Crystals with the diamond structure and their density and volume per atom

The table lists 12 crystals with the diamond structure. For each, it gives the density and volume per atom. All values were calculated with revPBE in the unnamed plane-wave code.

| crystal | density (g/cm³) | volume per atom (Å³) |
|---|---|---|
| Sc | 1.91 | 39.0 |
| B | 2.13 | 8.4 |
| C | 3.46 | 5.8 |
| Se | 4.02 | 32.7 |
| Ga | 4.41 | 26.3 |
| Sb | 4.61 | 43.9 |
| Zr | 4.74 | 32.0 |
| Sn | 5.21 | 37.8 |
| Nb | 5.85 | 26.4 |
| Fe | 6.29 | 14.8 |
| Hf | 8.15 | 36.4 |
| Au | 10.81 | 30.3 |

Compare the density with the volume per atom. No clear pattern appears. The density follows from two numbers. One is the mean atomic mass, in u. The other is the volume per atom, in Å³. Their ratio, times 1.6605, is the density in g/cm³. Among these crystals, Au has the highest density. Sc has the lowest one. Volumes from revPBE tend to be a little too large. Densities are then a little too low.